Calculated lattice parameter a and density of crystals of space group P-4m2 that contain tellurium

The following table holds calculated values of the lattice parameter a and density for 9 crystals of space group P-4m2 that contain tellurium. The calculations were done with PET-OMat-S+D3(BJ) in UPET. The mean atomic mass is not a result of the calculations but follows directly from the formula.

```
crystal  mean atomic mass (u)  a (Å)  density (g/cm³)
HgZnTe2                 130.3   4.45             6.87
Zn2TeSe                  84.3   4.16             5.52
Cd4TeS3                  84.2   4.27             5.11
ZnCdTe2                 108.2   4.44             5.74
InCuTe2                 108.4   4.29             6.75
Zn4TeS3                  60.7   3.94             4.69
ZnBeTe2                  82.4   4.11             5.50
HgCdTe2                 142.1   4.63             6.75
Hg4TeS3                 128.3   4.31             7.58
```

The lattice parameter a and the mean atomic mass broadly rise together: the crystals with a larger lattice parameter a mostly have a higher mean atomic mass. Against this tendency, Cd4TeS3 has a larger lattice parameter a than Zn2TeSe (4.27 Å against 4.16 Å) and still a lower mean atomic mass (84.2 u against 84.3 u). When one element is exchanged for heavier members of the same group, as in Zn4TeS3 3.94 Å, Cd4TeS3 4.27 Å, Hg4TeS3 4.31 Å, the lattice parameter a rises at each step. A mean lattice parameter a of 4.46 Å is found for the 3 crystals that contain mercury, compared with 4.20 Å for the rest.